I ran HSE06 calculations in VASP for 8 crystals that contain aluminium, and the table gives the band gaps that came out of them. Before these calculations, I relaxed the crystal structures with PBEsol. I did not calculate the mean atomic mass. It comes directly from the chemical formula.

```
crystal     structure  mean atomic mass (u)  band gap (eV)
Al6GaBAs8        P3m1                  52.6          0.803
Al4GaInP6        C222                  39.9          2.295
AlBSbAs          P3m1                  58.6          0.000
Al2SbP3          P3m1                  44.8          0.000
GaAl3As4        P-43m                  56.3          1.921
ScAl3N4         Pm-3m                  22.7          3.428
ScAlO3            R-3                  24.0          6.468
AlFeAs2Se6        R3m                  70.6          0.000
```

On the whole, the mean atomic mass is lower where the band gap is larger, though not in every case. The tendency does not hold for GaAl3As4 and Al2SbP3. The band gap of GaAl3As4 is 1.921 eV and that of Al2SbP3 is 0.000 eV, but the mean atomic mass of GaAl3As4, 56.3 u, is higher than the 44.8 u of Al2SbP3. The mean band gap is 0.681 eV for the 4 crystals that contain arsenic and 3.048 eV for all other crystals here.

Keep in mind that some of these crystals exist only on paper, and that these calculations do not show whether all of them can be made.